We calculated the maximum atomic spin moment and formation energy of 15 crystals of space group P-4m2 with PBEsol, using GPAW 26.7.0, and collect the values below. The mean atomic mass is not a result of the calculations. It follows directly from the formula.

```
crystal     max. spin moment of an atom (μB)  mean atomic mass (u)  formation energy (eV/atom)
V2CoNiSi2                              0.149                    46                     -0.4799
Y2Ti2S3O3                              0.174                    42                     -2.2605
TiNbO4                                 0.412                    34                     -2.7519
CeIn3Cd2Rh                             0.506                   116                     -0.3471
HfTi2VO8                               0.853                    38                     -2.9789
Co3Cu3Sb2                              1.029                    76                      0.1147
Al2Co2NiCu                             1.555                    49                      0.1916
Co2Ni3Cu3                              1.625                    61                      0.0949
MnAl2FeSn2                             1.933                    67                     -0.1100
Ca2FeMoSi2                             2.088                    48                     -0.3367
Mn3Co3Si2                              2.141                    50                     -0.2841
MnCo3Ni3Pt                             2.503                    75                      0.0065
Fe3Co2Cu7                              2.593                    61                      0.1694
MnAl2RePb2                             2.704                   118                      0.2021
FeCo3Cu3W                              2.763                    76                      0.1618
```

No crystal in the table exceeds the formation energy of MnAl2RePb2, and none falls below that of HfTi2VO8. The table shows a tendency for the formation energy to rise along with the maximum atomic spin moment.

MnCo3Ni3Pt and Al2Co2NiCu go against this tendency. MnCo3Ni3Pt has the larger maximum atomic spin moment (2.503 μB against 1.555 μB), yet its formation energy, 0.0065 eV/atom, is lower than that of Al2Co2NiCu, 0.1916 eV/atom. The 3 crystals that contain oxygen have a mean formation energy of -2.6638 eV/atom, the others one of -0.0514 eV/atom.